# Calculated minimum optical phonon frequency and maximum zone-centre phonon frequency without LO shift of crystals of four elements

The table covers 10 crystals of four elements. Its columns give the minimum optical phonon frequency and maximum zone-centre phonon frequency without LO shift, as calculated with PET-OMAD-S in UPET. The column for mean atomic mass is taken from the formula of each crystal. It is not a calculated result.

```
crystal      structure  min. optical phonon at Γ (cm⁻¹)  max. phonon at Γ, no LO shift (cm⁻¹)  mean atomic mass (u)
YAlBN3            P3m1                             −152                               1028.61                 28.12
ZrAlCN          P4/mmm                               98                                586.70                 36.06
AlGa3InP5          R3m                               45                                439.18                 50.58
SiGe2PbN4          I-4                             −233                                844.37                 54.57
TiMoSnC           Pmm2                             −101                                652.90                 68.63
Ba2TaBiO6         I4/m                              −49                                749.55                 76.06
BaCaAsI           Pmm2                               22                                233.27                 94.81
Zn2CdHgSe4        P3m1                               23                                223.01                 94.96
Cd6Sn2TeSe7         Pm                               32                                153.50                 99.52
Hg4SiPbP4         Amm2                              −38                                493.47                116.15
```

The maximum zone-centre phonon frequency without LO shift ranges from 153.50 cm⁻¹ for Cd6Sn2TeSe7 to 1028.61 cm⁻¹ for YAlBN3. Most crystals with a higher maximum zone-centre phonon frequency without LO shift show a lower minimum optical phonon frequency.

ZrAlCN goes against this tendency when set beside BaCaAsI. Its maximum zone-centre phonon frequency without LO shift is higher (586.70 cm⁻¹ against 233.27 cm⁻¹). Its minimum optical phonon frequency is higher (98 cm⁻¹ against 22 cm⁻¹). The mean maximum zone-centre phonon frequency without LO shift is 819.89 cm⁻¹ for the 3 crystals that contain nitrogen. It is 420.70 cm⁻¹ for the rest.

An imaginary phonon frequency appears in the table as a negative value. Where one occurs, the structure is not stable in its present form.